Minimum direct gap and mean nearest-neighbour distance of sheets that contain bromine from calculation

For 8 sheets that contain bromine, the minimum direct gap and mean nearest-neighbour distance given in the table were obtained from PBE calculations performed with GPAW 26.7.0.

```
crystal,minimum direct gap (eV),mean nearest-neighbour distance (Å)
CdIBr,2.557,2.91
Sn2BrN2Cl,0.981,2.39
TiBrN,0.615,2.22
TaNbIn2P4Br4,0.445,2.54
Bi2I3Br2Cl,2.758,2.92
HfBrN,2.102,2.35
ZrBrN,1.810,2.36
As2I3Br2Cl,2.409,2.69
```

Across the table, the minimum direct gap generally follows the mean nearest-neighbour distance: where the mean nearest-neighbour distance is larger, the minimum direct gap is usually larger too. This trend does not hold for every pair, however. Of TaNbIn2P4Br4 and HfBrN, TaNbIn2P4Br4 has the larger mean nearest-neighbour distance (2.54 Å against 2.35 Å), yet its minimum direct gap (0.445 eV) is smaller than that of HfBrN (2.102 eV).